### Calculated ionisation energy and mean nearest-neighbour distance of films with (010) faces that contain tellurium

We ran PBEsol calculations in VASP on 11 films with (010) faces that contain tellurium and collected their ionisation energy and mean nearest-neighbour distance in the table below.

| crystal | crystal structure | film | ionisation energy (eV) | mean nearest-neighbour distance (Å) |
|---|---|---|---|---|
| Cd4TeSeS2(010) | Cm | 10.7 Å | 5.62 | 2.5467 |
| K4TeC4S3N4(010) | – | 13 Å, Te at the surface | 5.57 | 1.7331 |
| Cd4Te2SeS(010) | Cm | 8.8 Å | 5.52 | 2.5925 |
| GaInTeS2(010) | Imm2 | 7.5 Å | 5.17 | 2.4301 |
| Bi2Sb2Te3S3(010) | Cm | 4.1 Å | 5.03 | 2.5817 |
| BiSb3Te6(010) | Cm | 4.3 Å | 4.75 | 2.8129 |
| Sc2Ge2Te3Se2(010) | Cm | 8.5 Å | 4.74 | 2.6786 |
| Sb2Te2Se(010) | C2/m | 8.4 Å | 4.72 | 2.7160 |
| BiSbTe2S(010) | Cm | 8.4 Å | 4.66 | 2.6981 |
| Sn2Sb2Te5(010) | Cm | 12.4 Å | 4.50 | 2.8996 |
| Ge2Sb2Te5(010) | Cm | 6.0 Å | 4.38 | 2.7360 |

Crystals with a higher ionisation energy tend to have a smaller mean nearest-neighbour distance, though this is a tendency and not a strict rule. Take BiSb3Te6(010) (ionisation energy 4.75 eV, mean nearest-neighbour distance 2.8129 Å) and BiSbTe2S(010) (ionisation energy 4.66 eV, mean nearest-neighbour distance 2.6981 Å). The first has the higher ionisation energy, but its mean nearest-neighbour distance is larger, which goes against the trend. No crystal in the table has a mean nearest-neighbour distance above that of Sn2Sb2Te5(010) (2.8996 Å) or below that of K4TeC4S3N4(010) (1.7331 Å).